Here we look at 9 crystals of space group I-42d that contain selenium. For each one, the effective hole mass, effective electron mass, lattice parameter c and band gap were computed with HSE06, using VASP, and the results are collected in the table.

```json
[
  {"crystal": "SnSe2", "hole mass (mₑ)": 0.6, "electron mass (mₑ)": 0.29, "c (Å)": 10.332, "band gap (eV)": 2.35},
  {"crystal": "ScCuSe2", "hole mass (mₑ)": 1.6, "electron mass (mₑ)": 0.93, "c (Å)": 11.921, "band gap (eV)": 2.18},
  {"crystal": "NaAlSe2", "hole mass (mₑ)": 0.6, "electron mass (mₑ)": 0.23, "c (Å)": 9.769, "band gap (eV)": 3.72},
  {"crystal": "Al2GeSe", "hole mass (mₑ)": 0.5, "electron mass (mₑ)": 0.33, "c (Å)": 11.586, "band gap (eV)": 1.84},
  {"crystal": "NaGaSe2", "hole mass (mₑ)": 0.5, "electron mass (mₑ)": 0.23, "c (Å)": 9.829, "band gap (eV)": 2.85},
  {"crystal": "CuBSe2", "hole mass (mₑ)": 0.4, "electron mass (mₑ)": 0.39, "c (Å)": 9.578, "band gap (eV)": 2.41},
  {"crystal": "Ga2SiSe", "hole mass (mₑ)": 0.2, "electron mass (mₑ)": 0.19, "c (Å)": 11.488, "band gap (eV)": 1.77},
  {"crystal": "Ga2GeSe", "hole mass (mₑ)": 0.1, "electron mass (mₑ)": 0.06, "c (Å)": 11.633, "band gap (eV)": 1.12},
  {"crystal": "NaInSe2", "hole mass (mₑ)": 0.6, "electron mass (mₑ)": 0.24, "c (Å)": 10.997, "band gap (eV)": 2.43}
]
```

Of all the crystals listed, ScCuSe2 has the largest lattice parameter c and CuBSe2 the smallest lattice parameter c, with 11.921 Å and 9.578 Å. As a rough rule, crystals with a larger lattice parameter c tend to have a smaller band gap. Not every pair follows this rule. ScCuSe2 has a larger lattice parameter c than Ga2SiSe (11.921 Å against 11.488 Å), yet its band gap is larger: 2.18 eV against 1.77 eV. If we take only the crystals that contain sodium, there are 3 of them, and their mean lattice parameter c is 10.198 Å. The remaining ones come to 11.090 Å.